For 10 crystals of space group I-4m2, the volume per atom and formation energy were calculated with PBEsol, using VASP 6.6.1, and are given in the following table. The mean atomic mass given in the table is not a result of the calculations but follows directly from the chemical formula.

```
crystal,volume per atom (Å³),formation energy (eV/atom),mean atomic mass (u)
ZnHg4S5,24.1,-0.289,103
ZnHg2S3,23.2,-0.370,94
Si4Ge5Sn,22.5,0.045,59
Li2InSbSe4,21.7,-0.712,71
Er2H2C,20.3,-0.116,70
GeSn3C2,19.6,0.709,75
Ga3SbN2,16.2,-0.138,60
Sc5Sb2N7,15.3,-0.948,40
Zn2SnO3,13.9,-1.246,50
LaNbSi2O8,11.8,-2.897,35
```

The largest volume per atom in the table belongs to ZnHg4S5, with 24.1 Å³, and the smallest to LaNbSi2O8, with 11.8 Å³. Crystals with a larger volume per atom tend to have a higher mean atomic mass as well. An exception is Si4Ge5Sn compared with GeSn3C2. Although Si4Ge5Sn has the larger volume per atom, 22.5 Å³ against 19.6 Å³, its mean atomic mass of 59 u is lower than the 75 u of GeSn3C2.